Calculated minimum optical phonon frequency, mean nearest-neighbour distance and maximum zone-centre phonon frequency without LO shift of crystals that contain lithium

Using revPBE in SIESTA, we obtained the minimum optical phonon frequency, mean nearest-neighbour distance and maximum zone-centre phonon frequency without LO shift of 11 crystals that contain lithium. The table shows them.

| crystal | min. optical phonon at Γ (cm⁻¹) | mean nearest-neighbour distance (Å) | max. phonon at Γ, no LO shift (cm⁻¹) |
|---|---|---|---|
| LiCrAsBr (P3m1) | 81.94 | 2.665 | 304.87 |
| LiCrAsI (P3m1) | 79.80 | 2.727 | 319.24 |
| Li3Cd (Fm-3m) | 156.50 | 2.881 | 344.35 |
| LiAl (Fd-3m) | 269.24 | 2.771 | 382.50 |
| Li3Hg (Fm-3m) | 174.48 | 2.803 | 383.57 |
| Li3Au (Fm-3m) | 171.18 | 2.740 | 389.70 |
| LiAl2Pd (Heusler) | 178.63 | 2.664 | 423.43 |
| LiBiO3 (R-3) | 82.35 | 2.172 | 498.32 |
| LiRhO2 (Fd-3m) | 165.98 | 2.127 | 502.29 |
| Na2LiNbO4 (P-6m2) | -93.31 | 2.067 | 749.79 |
| Li2ScAlO4 (P-3m1) | -163.30 | 1.863 | 915.64 |

The mean nearest-neighbour distance is largest for Li3Cd, at 2.881 Å, and smallest for Li2ScAlO4, at 1.863 Å. Crystals with a larger mean nearest-neighbour distance tend to have a lower maximum zone-centre phonon frequency without LO shift.

Li3Hg and LiCrAsBr go against this trend. The mean nearest-neighbour distance of Li3Hg is larger (2.803 Å against 2.665 Å). Yet its maximum zone-centre phonon frequency without LO shift is higher: 383.57 cm⁻¹ against 304.87 cm⁻¹. Another exception involves LiAl and LiCrAsI. LiAl has the larger mean nearest-neighbour distance, with 2.771 Å compared with 2.727 Å for LiCrAsI. Even so, its maximum zone-centre phonon frequency without LO shift of 382.50 cm⁻¹ is higher than the 319.24 cm⁻¹ of LiCrAsI.

Imaginary phonon frequencies appear in the table as negative numbers. Their presence means that this form of the structure is not stable. Some of these crystals exist only on paper. The calculations do not show whether all of them can be made.